### Sheets that contain tellurium: density of states near the Fermi level and work function

Below are 10 sheets that contain tellurium. The density of states near the Fermi level and work function in the table come from PBE+D3(BJ) calculations run in Quantum ESPRESSO 7.5.

| crystal | form | DOS within 0.2 eV of the Fermi level (states/eV per atom) | work function (eV) |
|---|---|---|---|
| SnTeS | 4 layers | 0.33 | 5.5 |
| In2Te3 | 2 layers | 0.36 | 5.2 |
| Tl2GePbTe2 | 2 layers | 0.13 | 5.0 |
| Ge2P2Te | parallel, P over Ge | 0.39 | 5.0 |
| In3Te4 | single layer | 0.20 | 4.9 |
| SiTe2 | turned 180°, Te over Si | 0.46 | 4.7 |
| As2TeC2 | single layer | 0.25 | 4.7 |
| CuTe | 4 layers | 0.38 | 4.4 |
| La2TeI2 | single layer | 0.47 | 3.8 |
| B2TeS2 | turned 180°, S over B | 0.29 | 3.7 |

SnTeS has the largest work function in the table at 5.5 eV, and B2TeS2 the smallest work function at 3.7 eV. I could not find a consistent link between the work function and the density of states near the Fermi level in these data.